### Calculated distance to the site's neighbours and substitution energy for tin-doped crystals

Here we collect 11 tin-doped crystals. For each, the distance to the site's neighbours and substitution energy were calculated with PET-OMAD-S, using UPET.

```
crystal     crystal structure                      defect  mean distance to neighbours (Å)  substitution energy (eV)
Ti2InN               P6_3/mmc  Sn-doped, cell of 32 atoms                           2.9975                      −0.1
Zn3P2                    Ia-3  Sn-doped, cell of 40 atoms                           2.6508                       1.6
AlGa2SbAs2             Pmn2_1  Sn-doped, cell of 24 atoms                           2.6068                       0.8
InSb              zinc blende  Sn-doped, cell of 32 atoms                           2.7785                       0.7
Li6Tl5Cd                 P3m1  Sn-doped, cell of 36 atoms                           3.1303                      −0.3
RuP3                      P-1  Sn-doped, cell of 48 atoms                           2.4339                       2.1
Al8CuPt3                 Cmmm  Sn-doped, cell of 24 atoms                           2.6200                       0.7
Al3Cu                  P4/mmm  Sn-doped, cell of 32 atoms                           2.9231                       0.7
K2NbSbO6                Fm-3m  Sn-doped, cell of 40 atoms                           2.0402                       5.6
CoNiSi4                  R-3m  Sn-doped, cell of 24 atoms                           2.6143                       1.7
Zr5Ga3O              P6_3/mcm  Sn-doped, cell of 36 atoms                           2.7746                       1.7
```

Sn-doped Li6Tl5Cd has the largest distance to the site's neighbours of the table, 3.1303 Å. At the other end is Sn-doped K2NbSbO6, with 2.0402 Å. There is a general tendency for the substitution energy to be lower in crystals whose distance to the site's neighbours is larger. An exception appears with Sn-doped Zr5Ga3O and Sn-doped AlGa2SbAs2. The substitution energy of Sn-doped Zr5Ga3O is higher (1.7 eV, against 0.8 eV for Sn-doped AlGa2SbAs2), even though Sn-doped Zr5Ga3O has the larger distance to the site's neighbours (2.7746 Å, against 2.6068 Å). For the 3 crystals that contain antimony, the mean distance to the site's neighbours comes to 2.4752 Å. The remaining crystals average 2.7681 Å. For these energies, the defects are neutral and the pure elements serve as the source and sink of atoms.